# Calculated ionisation energy and minimum direct gap of films that contain arsenic

For 8 films that contain arsenic, we calculated the ionisation energy and minimum direct gap with revPBE in SIESTA 5.4.2, and the results are collected in the table below. Each structure had been relaxed with PBE before the present calculations.

| crystal | crystal structure | film | ionisation energy (eV) | minimum direct gap (eV) |
|---|---|---|---|---|
| Al2GaAs3(100) | I-4m2 | 8.1 Å | 5.04 | 1.74 |
| Ga2SbAs(11-20) | R3m | 4.2 Å | 4.83 | 1.66 |
| Ga3AsP2(010) | Imm2 | 11.8 Å | 4.98 | 1.57 |
| Al4GaAs2P3(100) | Imm2 | 7.9 Å | 5.35 | 1.41 |
| Al4SbAsP2(11-20) | R3m | 8.1 Å | 4.93 | 1.25 |
| Ga5Sb4As(100) | I-4m2 | 4.3 Å | 4.62 | 0.85 |
| Ga3Sb2As(11-20) | P3m1 | 6.4 Å | 4.57 | 0.59 |
| AlGa2Sb2As(11-20) | P3m1 | 6.5 Å | 4.66 | 0.47 |

Across the table, ionisation energy and minimum direct gap broadly rise together. One departure from this trend involves Al4GaAs2P3(100) and Ga2SbAs(11-20): although the ionisation energy of Al4GaAs2P3(100) is higher (5.35 eV versus 4.83 eV), its minimum direct gap, 1.41 eV, is smaller than that of Ga2SbAs(11-20), 1.66 eV. For the 5 entries that contain antimony, the mean minimum direct gap is 0.96 eV, against 1.57 eV for the others. Of all entries, Al2GaAs3(100) has the largest minimum direct gap (1.74 eV) and AlGa2Sb2As(11-20) the smallest (0.47 eV).